Calculated band gaps for crystals that contain aluminium

Listed below are 9 crystals that contain aluminium together with their band gaps, as obtained from calculations with HSEsol in the unnamed plane-wave code. Prior to these calculations, the structures had been relaxed with PBEsol. The mean atomic mass in the table is not a calculated result but follows directly from the chemical formula.

| crystal | structure | mean atomic mass (u) | band gap (eV) |
|---|---|---|---|
| AlGaBN3 | Pm | 25 | 3.7 |
| ScZnAlO4 | R3m | 29 | 5.0 |
| GaAlN2 | P4/mmm | 31 | 2.4 |
| Y3AlN4 | R-3m | 44 | 1.2 |
| TaAlO4 | Cmc2_1 | 45 | 4.8 |
| La2AlFeO6 | P4/mmm | 46 | 0.0 |
| VAlFe2 | Heusler | 47 | 1.1 |
| TaAlFe2 | Heusler | 80 | 1.7 |
| AlInSbAs | P3m1 | 85 | 0.6 |

Of all crystals listed, ScZnAlO4 shows the largest band gap (5.0 eV). At the other end of the range stands La2AlFeO6, with 0.0 eV. In general, the band gap is smaller where the mean atomic mass is higher. A counterexample is provided by TaAlO4 and GaAlN2. The former has the higher mean atomic mass, 45 u as opposed to 31 u, but the larger band gap, 4.8 eV as opposed to 2.4 eV. The 3 crystals that contain iron have a mean band gap of 0.9 eV, compared with 3.0 eV for the remaining ones.